A table of elastic constant C33, elastic constant C11 and density for crystals of space group P-3m1 that contain nitrogen

Here we have calculated the elastic constant C33, elastic constant C11 and density for 10 crystals of space group P-3m1 that contain nitrogen, using PET-OMat-S as the method and UPET as the program, and collected the results in a table.

| crystal | C33 (GPa) | C11 (GPa) | density (g/cm³) |
|---|---|---|---|
| Sc2BN3 | 458.4 | 102 | 4.17 |
| Ti4V2CN | 271.8 | 255 | 5.04 |
| Zr4BS2N | 287.9 | 256 | 5.98 |
| HfTi3AlN3 | 333.4 | 351 | 6.75 |
| HfCrN2 | 474.2 | 371 | 10.05 |
| Zr2VCN2 | 419.5 | 391 | 6.66 |
| ZrW2N3 | 408.3 | 405 | 12.75 |
| ZrTi2WN4 | 543.3 | 425 | 8.36 |
| Hf3CN2 | 423.1 | 450 | 13.30 |
| WMoN2 | 736.8 | 569 | 12.62 |

There is a clear trend between the density and the elastic constant C11. On the whole, the crystals with a higher density also show a higher elastic constant C11. Not every pair follows the trend, however. HfTi3AlN3 has a higher density than Zr2VCN2, with 6.75 g/cm³ compared with 6.66 g/cm³, but its elastic constant C11 of 351 GPa is lower than the 391 GPa of Zr2VCN2. Averaged over the 3 crystals that contain tungsten, the density is 11.24 g/cm³. For all the other crystals, the average is 7.42 g/cm³. Reading down the column, we find that the density is highest for Hf3CN2, at 13.30 g/cm³, and lowest for Sc2BN3, at 4.17 g/cm³.